Calculations with r2SCAN+rVV10 in VASP give the volume per atom and formation energy for the 6 crystals of space group Pmm2 in the table below. We include the mean atomic mass for reference. It comes from the chemical formula, not from the calculations.

| crystal | mean atomic mass (u) | volume per atom (Å³) | formation energy (eV/atom) |
|---|---|---|---|
| ReMo3S8 | 60.88 | 17.990 | -0.8969 |
| AlGaSbAs | 73.35 | 25.723 | -0.3261 |
| ReW2MoS8 | 75.53 | 18.065 | -0.8553 |
| ReMo3Se8 | 92.15 | 20.622 | -0.6034 |
| W2Se3S | 106.11 | 20.035 | -0.6905 |
| ReMo3Te8 | 124.57 | 25.717 | -0.1887 |

The formation energy ranges from -0.8969 eV/atom for ReMo3S8 up to -0.1887 eV/atom for ReMo3Te8. On the whole, the formation energy is higher where the volume per atom is larger, although this is a tendency and not a strict rule. One exception: AlGaSbAs has a larger volume per atom than ReMo3Te8 (25.723 Å³ against 25.717 Å³), while its formation energy is lower (-0.3261 eV/atom against -0.1887 eV/atom). Consider the series ReMo3S8 -0.8969 eV/atom, ReMo3Se8 -0.6034 eV/atom, ReMo3Te8 -0.1887 eV/atom. Here one element is replaced by the next one down its group, and each time the formation energy increases. If we take the 3 crystals that contain sulfur, their formation energy averages -0.8142 eV/atom. For the rest of the table the average is -0.3727 eV/atom.